**Crystals of three elements: calculated elastic constant C12, elastic constant C44 and elastic constant C33**

Here we look at 11 crystals of three elements. Their elastic constant C12, elastic constant C44 and elastic constant C33, given in the table, come from calculations with MACE-MPA-0 carried out in MACE.

| crystal | C12 (GPa) | C44 (GPa) | C33 (GPa) |
|---|---|---|---|
| CuBiO2 (P4mm) | 90.6 | 9 | 33 |
| FeCo2Ni (P4/mmm) | 154.3 | 118 | 212 |
| TiCrN2 (P4/mmm) | 173.9 | 67 | 460 |
| Fe2NiPt (R3m) | 133.6 | 44 | 275 |
| ScPtSn2 (P4/mmm) | 89.5 | 28 | 126 |
| HfWN (P3m1) | 136.3 | 32 | 390 |
| TaCo6W (P-6m2) | 170.6 | 90 | 438 |
| ZnCd2S3 (P3m1) | 39.5 | 15 | 101 |
| Ni6Sn2P (P-62m) | 144.7 | 34 | 140 |
| Ti7Al4Ag3 (P4mm) | 73.1 | 92 | 179 |
| AlIn4N5 (R3m) | 84.6 | 44 | 250 |

As a rule, though not without exceptions, a higher elastic constant C12 goes together with a higher elastic constant C33 in this table. A case that runs against it is CuBiO2, whose elastic constant C12 of 90.6 GPa exceeds the 73.1 GPa of Ti7Al4Ag3, while its elastic constant C33 of 33 GPa is lower than the value for Ti7Al4Ag3, 179 GPa. The elastic constant C12 is highest for TiCrN2, at 173.9 GPa, and lowest for ZnCd2S3, at 39.5 GPa.